## Calculated maximum gap near the Fermi level and maximum atomic spin moment, point defects in crystals that contain beryllium

Runs in GPAW with HSE06@PBE gave the maximum gap near the Fermi level and maximum atomic spin moment of the 6 point defects in crystals that contain beryllium listed in the table. The crystal structures had been relaxed with PBE before these calculations.

| crystal | crystal structure | defect | max. gap near the Fermi level (eV) | max. spin moment of an atom (μB) |
|---|---|---|---|---|
| MgBe3O4 | Cm | Be vacancy (site 1 of 3), cell of 31 atoms | 4.44 | 0.31 |
| CsBe2BO3F2 | R32 | Ge-doped, cell of 36 atoms | 3.33 | 0.19 |
| ZnBeO2 | I-42d | Zn vacancy, cell of 31 atoms | 2.24 | 0.28 |
| BeBr2 | P3_121 | Au-doped, cell of 27 atoms | 3.55 | 0.31 |
| KBe2BO3F2 | R32 | Si-doped, cell of 36 atoms | 3.05 | 0.26 |
| BeF2 | P3_121 | Be vacancy, cell of 26 atoms | 6.61 | 0.38 |

Crystals with a larger maximum atomic spin moment mostly had a larger maximum gap near the Fermi level as well. The Zn vacancy in ZnBeO2 and Ge-doped CsBe2BO3F2 were one exception. Although the Zn vacancy in ZnBeO2 had the larger maximum atomic spin moment (0.28 μB, against 0.19 μB for Ge-doped CsBe2BO3F2), its maximum gap near the Fermi level of 2.24 eV was smaller than the 3.33 eV of Ge-doped CsBe2BO3F2. Of the crystals in the table, the Be vacancy in BeF2 had the largest maximum gap near the Fermi level (6.61 eV) and the Zn vacancy in ZnBeO2 the smallest maximum gap near the Fermi level (2.24 eV).